## Crystals of 5 elements: formation energy and band gap

Calculated values of formation energy and band gap for 11 crystals of 5 elements follow. Method: LDA. Program: Quantum ESPRESSO. The column of mean atomic mass comes from the chemical formula alone. Calculations of this kind say nothing about synthesis. Some of the crystals listed exist only on paper.

```
crystal         structure  formation energy (eV/atom)  band gap (eV)  mean atomic mass (u)
Y4ZrHfSi2O14           Cm                      -3.685           4.60                    41
Ba2Ca2Hf3TiO12        P-4                      -3.668           2.80                    57
BaSrHfTiO6           Pmm2                      -3.641           2.54                    55
LaY2ScSi4O14           C2                      -3.561           4.70                    32
HfNbSiGeO8          I-4m2                      -2.921           0.00                    42
HfSiGeSnO8          I-4m2                      -2.729           2.44                    44
Ba2GaFeO4F2        I4/mmm                      -2.677           0.00                    50
Ba6Na2BiSbO12         R-3                      -2.481           2.19                    63
Cs2TiI2BrCl3           Cm                      -1.843           0.56                    84
Cs8Mg4Sb3AsI4          P1                      -0.940           1.02                   105
AlGaAs4P3N3          P3m1                       0.129           0.00                    44
```

Where the formation energy is higher, the band gap is usually smaller. One case against the trend: for Ba6Na2BiSbO12 the formation energy is -2.481 eV/atom and the band gap is 2.19 eV, for HfNbSiGeO8 the formation energy is -2.921 eV/atom and the band gap is 0.00 eV. The higher formation energy here comes with the larger band gap. Similar formation energy, different band gap: Y4ZrHfSi2O14 with -3.685 eV/atom and 4.60 eV, BaSrHfTiO6 with -3.641 eV/atom and 2.54 eV.